We calculated the mean nearest-neighbour distance and surface energy of 6 films with (100) faces that contain selenium with PET-OMAD-S, using UPET, and the results are listed below.

| crystal | crystal structure | film | mean nearest-neighbour distance (Å) | surface energy (J/m²) |
|---|---|---|---|---|
| TaNbSe8(100) | P422 | 18.0 Å | 2.570 | 0.1 |
| Ag2SiSe3(100) | Cmc2_1 | 12.0 Å | 2.364 | 0.1 |
| MgHg2Te2Se(100) | I-4m2 | 4.6 Å | 2.667 | 0.2 |
| Sn4PbSe5(100) | I4/mmm | 6.3 Å | 2.862 | 0.6 |
| Bi2SeO2(100) | I4/mmm | 5.8 Å | 2.386 | 0.9 |
| RuTeSe(100) | Pmn2_1 | 5.9 Å | 2.424 | 1.2 |

The largest mean nearest-neighbour distance in the table belongs to Sn4PbSe5(100) (2.862 Å). The smallest mean nearest-neighbour distance belongs to Ag2SiSe3(100) (2.364 Å). Knowing the mean nearest-neighbour distance of one of these crystals tells you little about its surface energy.